Surface energy and mean nearest-neighbour distance for films with (10-11) faces, as calculated

The table below lists the surface energy and mean nearest-neighbour distance of 8 films with (10-11) faces, all calculated with MACE-MPA-0 in MACE 0.3.16.

```
crystal        crystal structure    film  surface energy (J/m²)  mean nearest-neighbour distance (Å)
Re(10-11)               P6_3/mmc   8.7 Å                  3.097                                2.648
Pd2Pt3(10-11)               R-3m   7.1 Å                  1.808                                2.701
Mo2N(10-11)                 R-3m  12.3 Å                  1.724                                2.118
Al4Ni(10-11)                R-3m   4.9 Å                  1.093                                2.491
Sc2O3(10-11)                R-3c   6.6 Å                  1.000                                2.027
Al3Cu2(10-11)               R-3m   7.3 Å                  0.974                                2.530
PtAs2(10-11)               P-3m1  15.7 Å                  0.365                                2.507
Ba2Sr7(10-11)              P-3m1  10.5 Å                  0.293                                4.113
```

Of all the crystals in the table, Re(10-11) has the highest surface energy, 3.097 J/m², and Ba2Sr7(10-11) the lowest, 0.293 J/m². We find no clear connection between the surface energy and the mean nearest-neighbour distance of these crystals.